## Computed maximum shift of a host atom, outward shift of the neighbours and defect formation energy of point defects in crystals that contain titanium

This page collects the maximum shift of a host atom, outward shift of the neighbours and defect formation energy of 8 point defects in crystals that contain titanium, as calculated with PBEsol in VASP.

<table>
<tr><th>crystal</th><th>crystal structure</th><th>defect</th><th>max. shift of a host atom (Å)</th><th>mean outward shift of neighbours (Å)</th><th>defect formation energy (eV)</th></tr>
<tr><td>BaSrTi2O6</td><td>Pmm2</td><td>O vacancy (site 1 of 4), cell of 29 atoms</td><td>0.18</td><td>0.138</td><td>5.3</td></tr>
<tr><td>HfTi3N4</td><td>P4/mmm</td><td>Ti vacancy (site 1 of 2), cell of 31 atoms</td><td>0.12</td><td>0.072</td><td>3.3</td></tr>
<tr><td>ZrTiN2</td><td>R-3m</td><td>N vacancy (next to 3 Ti and 3 Zr), cell of 31 atoms</td><td>0.10</td><td>0.067</td><td>3.1</td></tr>
<tr><td>HfTiN2</td><td>P-6m2</td><td>N vacancy, cell of 35 atoms</td><td>0.12</td><td>0.042</td><td>3.3</td></tr>
<tr><td>HfTiV2O8</td><td>Cmm2</td><td>Ti-on-V antisite (site 1 of 2), cell of 24 atoms</td><td>0.05</td><td>0.028</td><td>-2.0</td></tr>
<tr><td>TiNbRu2</td><td>P4/mmm</td><td>Ti vacancy, cell of 31 atoms</td><td>0.08</td><td>0.003</td><td>2.1</td></tr>
<tr><td>TiNbAl2Ru4</td><td>P4/mmm</td><td>Ti-on-Al antisite (site 2 of 2), cell of 32 atoms</td><td>0.04</td><td>-0.019</td><td>-0.1</td></tr>
<tr><td>Hf2TiSnO8</td><td>Immm</td><td>O vacancy (next to 1 Hf, 1 Sn and 1 Ti), cell of 23 atoms</td><td>0.78</td><td>-0.028</td><td>3.9</td></tr>
</table>

Crystals with a larger maximum shift of a host atom mostly show a higher defect formation energy as well, with some exceptions. One exception is the Ti-on-V antisite in HfTiV2O8 against the Ti-on-Al antisite in TiNbAl2Ru4: the Ti-on-V antisite in HfTiV2O8 has the larger maximum shift of a host atom (0.05 Å against 0.04 Å), yet its defect formation energy is lower, at -2.0 eV compared with -0.1 eV. Averaged over the 3 entries that contain oxygen, the maximum shift of a host atom comes to 0.34 Å, against 0.09 Å for the remaining crystals.

Defect energies here are for neutral defects, with atoms exchanged with the pure elements.